# Crystals that contain silicon: effective electron mass, band gap and effective hole mass

The following table presents calculated values of the effective electron mass, band gap and effective hole mass for 13 crystals that contain silicon. The calculations were performed in SIESTA with PBE. The calculations were performed on crystal structures that had first been relaxed with LDA.

| crystal | structure | electron mass (mₑ) | band gap (eV) | hole mass (mₑ) |
|---|---|---|---|---|
| Si4SnC5 | R3m | 0.304 | 0.33 | 0.58 |
| HfSi5N8 | Pm | 0.964 | 2.96 | 1.12 |
| ZrSi5N8 | Pm | 1.164 | 2.64 | 1.17 |
| HfSi4GeN8 | Pm | 0.893 | 2.90 | 1.24 |
| SiGeSnN4 | P2_1/m | 0.295 | 1.94 | 1.49 |
| HfSiGePbO8 | P-1 | 0.352 | 1.29 | 1.71 |
| ZrHfSiGeO8 | P-1 | 0.437 | 1.46 | 1.71 |
| Si5PbN8 | Pm | 0.619 | 1.84 | 1.90 |
| NbAlSiGeO8 | I-4m2 | 1.633 | 3.36 | 2.25 |
| YNbSiGeO8 | I-4m2 | 2.342 | 2.96 | 2.72 |
| ScNbSiGeO8 | I-4m2 | 2.250 | 3.17 | 2.86 |
| Y2Si3O9 | P6_3/mcm | 0.616 | 4.88 | 3.44 |
| LuNbSiGeO8 | I-4m2 | 2.304 | 3.04 | 4.61 |

Of the crystals in the table, YNbSiGeO8 has the largest effective electron mass (2.342 mₑ) and SiGeSnN4 the smallest (0.295 mₑ). Crystals with a larger effective electron mass tend to have a larger band gap as well, although the relation is not strict. Compared with Y2Si3O9, YNbSiGeO8 has the larger effective electron mass (2.342 mₑ against 0.616 mₑ) and nevertheless the smaller band gap (2.96 eV against 4.88 eV), contrary to the tendency. A similar effective electron mass, 0.619 mₑ for Si5PbN8 and 0.616 mₑ for Y2Si3O9, does not imply a similar band gap: the values are 1.84 eV and 4.88 eV. Measured band gaps are usually larger than those calculated with PBE.